## Young's modulus, Poisson's ratio and longitudinal speed of sound of crystals that contain oxygen

The table below lists the Young's modulus, Poisson's ratio and longitudinal speed of sound of 9 crystals that contain oxygen, all of which I calculated with MACE-MPA-0 in MACE.

```
crystal	structure	Young's modulus (GPa)	Poisson's ratio	longitudinal speed of sound (km/s)
Mg2TaSb3O12	Cmm2	233	0.260	6.77
MnSbO3	R3m	88	0.319	4.72
Sr2HfTiO6	C2/m	199	0.298	6.49
TaNbAl2O8	Pnc2	277	0.287	7.70
TiVO4	P2_12_12_1	180	0.328	8.02
LaYSc2O6	P-6m2	161	0.309	6.87
LaScRu2O6	R3	91	0.395	5.41
Ge3PbO8	C2/m	240	0.264	6.48
Ti2NbO6	C222	31	0.422	5.82
```

On the whole, the Poisson's ratio is lower where the Young's modulus is higher. The Poisson's ratio of TaNbAl2O8 is higher than that of Mg2TaSb3O12 (0.287 against 0.260), even though TaNbAl2O8 has the higher Young's modulus (277 GPa against 233 GPa).